Band gap and effective hole mass computed for a set of crystals that contain tantalum

Calculations with PBE in GPAW 26.7.0 gave the band gap and effective hole mass of the 17 crystals that contain tantalum listed here. The geometries had been relaxed with a different method, PBEsol, prior to these calculations. Unlike the other columns, the mean atomic mass was obtained from the formula alone.

| crystal | band gap (eV) | mean atomic mass (u) | hole mass (mₑ) |
|---|---|---|---|
| TaPb2BiO6 (Fm-3m) | 0.5 | 90.0 | 0.3 |
| TaNbGeO6 (P4_2nm) | 0.8 | 49.2 | 0.9 |
| TaSbO5 (P2/m) | 0.9 | 54.7 | 1.6 |
| TaNb2N5 (Cmc2_1) | 0.9 | 54.6 | 0.5 |
| TaRhO4 (I4_1md) | 1.0 | 58.0 | 1.4 |
| LuTaGe2O6 (Fm-3m) | 1.2 | 59.7 | 1.0 |
| TaNbAg2O6 (R3) | 1.6 | 58.6 | 1.7 |
| TaCu3S4 (P-43m) | 1.9 | 62.5 | 0.8 |
| ScTaO4 (Cmmm) | 2.6 | 48.3 | 2.1 |
| YTaO4 (I-4m2) | 2.6 | 55.6 | 2.9 |
| TaAlO4 (I4_1md) | 2.7 | 45.3 | 1.8 |
| YTaO4 (Cmmm) | 2.8 | 55.6 | 2.4 |
| NaLiTaNbO6 (R3) | 3.2 | 40.0 | 2.3 |
| Lu2ScTaO7 (Ama2) | 3.4 | 62.5 | 1.7 |
| LuSc5Ta2O14 (C2) | 3.4 | 44.8 | 1.8 |
| ScTaSi2O8 (I-4m2) | 3.7 | 34.2 | 2.5 |
| LuScTaNbO8 (P2) | 3.7 | 51.8 | 2.2 |

Crystals with a larger band gap mostly had a larger effective hole mass as well. One exception was Lu2ScTaO7: its band gap was larger than that of YTaO4 (I-4m2) (3.4 eV against 2.6 eV), yet its effective hole mass was smaller (1.7 mₑ against 2.9 mₑ). TaCu3S4 and TaSbO5 formed a further exception: TaCu3S4 had the larger band gap of the two (1.9 eV against 0.9 eV), yet its effective hole mass of 0.8 mₑ was smaller than the 1.6 mₑ of TaSbO5.